With UPET 0.3.1, the layer spacing and mean nearest-neighbour distance were computed at the PET-MAD-S 1.6+D3(BJ) level for 9 sheets that contain molybdenum, which are collected in the following table.

```
crystal	form	layer spacing (Å)	mean nearest-neighbour distance (Å)
Mo2SeS3	3 layers	6.3032	2.42
V2MoSiO10	2 layers	4.4883	1.66
MoPBr	2 layers	6.3607	2.48
Mo5Te2Se8	2 layers	6.7068	2.55
MoS2	4 layers	6.1341	2.40
MoAsBr	2 layers	6.6012	2.56
MoTeSe	4 layers	6.9005	2.60
WMoO4	2 layers	5.2537	2.01
WMoS4	3 layers	6.1494	2.40
```

The largest layer spacing in the table is found for MoTeSe (6.9005 Å), the smallest for V2MoSiO10 (4.4883 Å). In general, a larger layer spacing goes with a larger mean nearest-neighbour distance in this table, although the relation does not hold for every pair. One deviation is found for Mo5Te2Se8 and MoAsBr. The layer spacing is 6.7068 Å for Mo5Te2Se8 and 6.6012 Å for MoAsBr, while the mean nearest-neighbour distance is 2.55 Å and 2.56 Å, so the mean nearest-neighbour distance of Mo5Te2Se8 is smaller despite its larger layer spacing. When the table is divided into the 3 crystals that contain selenium and the rest, mean values of the layer spacing of 6.6368 Å and 5.8312 Å are found.